# Worked example with crystals of space group P-4m2: elastic constant C33, elastic constant C13, elastic constant C44 and mean nearest-neighbour distance

In this example, SevenNet and SevenNet-l3i5 were used to calculate the elastic constant C33, elastic constant C13, elastic constant C44 and mean nearest-neighbour distance for 9 crystals of space group P-4m2, and the results are collected in the table below.

| crystal | C33 (GPa) | C13 (GPa) | C44 (GPa) | mean nearest-neighbour distance (Å) |
|---|---|---|---|---|
| Mn2AgAuAs2 | 83 | 67.37 | 2.02 | 2.6444 |
| NiIrRu2Ge2 | 373 | 207.87 | 34.81 | 2.4844 |
| Gd2MnFeSi2 | 106 | 80.33 | 43.39 | 2.5510 |
| SiGe2Pb | 87 | 52.95 | 22.08 | 2.5271 |
| GeSnC14 | 427 | 177.34 | 231.70 | 1.6700 |
| AlGa3Sb2As2 | 77 | 40.20 | 28.54 | 2.5728 |
| ZnCuO2 | 131 | 121.52 | 32.00 | 1.9885 |
| Sc3AgAs2Se2 | 50 | 40.00 | 10.02 | 2.6341 |
| GeSn2C | 104 | 63.47 | 20.44 | 2.3729 |

As a general pattern, the mean nearest-neighbour distance tends to be smaller where the elastic constant C33 is higher. Some crystals may not follow it. Looking closely, Mn2AgAuAs2 and AlGa3Sb2As2 do not fit the pattern. The elastic constant C33 is 83 GPa for Mn2AgAuAs2 and 77 GPa for AlGa3Sb2As2, while the mean nearest-neighbour distance is 2.6444 Å for Mn2AgAuAs2 and 2.5728 Å for AlGa3Sb2As2, so the mean nearest-neighbour distance of Mn2AgAuAs2 is larger. The largest mean nearest-neighbour distance belongs to Mn2AgAuAs2, at 2.6444 Å. At the other end sits GeSnC14, whose mean nearest-neighbour distance of 1.6700 Å is the smallest in the table.

Calculations of this kind do not tell us whether all of these crystals can be made, and some of them exist only on paper.